We calculated surface energy and minimum direct gap for 11 films that contain gallium with PBE, using VASP. The table gives the results.

```
crystal          crystal structure    film  surface energy (J/m²)  minimum direct gap (eV)
Al5GaAs6(10-10)               P31m  12.1 Å                   0.64                    1.682
GaBiO3(001)                   C2/m  13.8 Å                   0.32                    1.976
Ga2SbAs(11-20)                 R3m  10.6 Å                   0.45                    0.454
CsGaS2(001)                   C2/c   8.3 Å                   0.34                    2.582
AlGaTlP3(010)                 Imm2   8.0 Å                   0.62                    1.131
Sc3GaN4(100)                I4/mmm  11.2 Å                   0.99                    0.886
Ga2SeS2(100)                  Imm2   3.7 Å                   0.25                    2.702
GaAlN2(010)                     Cm   4.8 Å                   2.01                    1.524
Ga2InAs3(100)                I-4m2  10.4 Å                   0.51                    0.657
AlGaO3(10-11)                  R-3   8.1 Å                   1.58                    2.623
AlGaPN(11-20)                 P3m1   7.1 Å                   0.37                    1.062
```

The minimum direct gap varies without clear regard to the surface energy. Ga2SeS2(100) has the largest minimum direct gap in the table, 2.702 eV. The smallest minimum direct gap, 0.454 eV, belongs to Ga2SbAs(11-20). The mean minimum direct gap is 0.931 eV for the 3 crystals that contain arsenic and 1.811 eV for the remainder.